# Project table of crystals that contain copper with net spin moments per atom

We ran PBEsol calculations in Quantum ESPRESSO on 10 crystals that contain copper and collected their net spin moments per atom in the table below. Before these calculations, all structures had been relaxed with PBE. The mean atomic mass column is taken from the formula, not from any of the runs.

\begin{tabular}{lrrr}
\hline
crystal & structure & mean atomic mass (u) & net moment per atom (μB) \\
\hline
NiCu2Ir & P3m1 & 95 & 0.2 \\
CoNi2Cu4Ir & Pm & 78 & 0.4 \\
CoNiCu2 & P2/m & 61 & 0.6 \\
NiCu & C2/m & 61 & 0.1 \\
NiCu & P-3m1 & 61 & 0.2 \\
Co3Cu & Cu3Au type & 60 & 1.3 \\
Co3Ni3Cu2 & P4mm & 60 & 0.9 \\
ScCo2CuS4 & P4/mmm & 44 & 0.2 \\
MnCuO2 & P4/mmm & 38 & 0.0 \\
CuCrO2 & R-3m & 37 & 0.8 \\
\hline
\end{tabular}

The net spin moment per atom ranges from 0.0 μB for MnCuO2 up to 1.3 μB for Co3Cu. Plotting the net spin moment per atom against the mean atomic mass for this set gives no clear pattern. CoNiCu2 and Co3Cu have nearly the same mean atomic mass, 61 u and 60 u, but clearly different values of the net spin moment per atom, 0.6 μB and 1.3 μB.